## Mean nearest-neighbour distance, bulk modulus and maximum zone-centre phonon frequency without LO shift of crystals that contain oxygen

The table below lists the mean nearest-neighbour distance, bulk modulus and maximum zone-centre phonon frequency without LO shift of 9 crystals that contain oxygen, all calculated with PET-OMat-S in UPET 0.3.1.

| crystal | structure | mean nearest-neighbour distance (Å) | bulk modulus (GPa) | max. phonon at Γ, no LO shift (cm⁻¹) |
|---|---|---|---|---|
| WO3 | ReO3 type | 1.9286 | 219.62 | 620.5 |
| TiAlO3 | R3c | 1.9163 | 192.08 | 642.4 |
| ReWMoO9 | P2/m | 1.9050 | 165.30 | 903.0 |
| GaIn2Cu3O6 | C2/m | 1.9255 | 127.42 | 646.8 |
| MgCuO2 | Pmn2_1 | 1.9606 | 121.77 | 546.8 |
| EuMnO2 | R-3m | 2.3703 | 110.04 | 395.2 |
| Cr2PbAs2H2O10 | C2/m | 1.6316 | 82.90 | 3428.9 |
| LaMnBiO | P4/nmm | 2.6850 | 43.91 | 351.3 |
| Rb2WO4 | spinel | 2.1387 | 32.80 | 868.1 |

Crystals with a larger mean nearest-neighbour distance tend to have a lower maximum zone-centre phonon frequency without LO shift. This does not hold for Rb2WO4 compared with WO3. With a larger mean nearest-neighbour distance, 2.1387 Å versus 1.9286 Å, Rb2WO4 nonetheless has a higher maximum zone-centre phonon frequency without LO shift, 868.1 cm⁻¹ versus 620.5 cm⁻¹. Of all entries, LaMnBiO has the lowest maximum zone-centre phonon frequency without LO shift at 351.3 cm⁻¹, whereas Cr2PbAs2H2O10 reaches 3428.9 cm⁻¹, the highest maximum zone-centre phonon frequency without LO shift listed.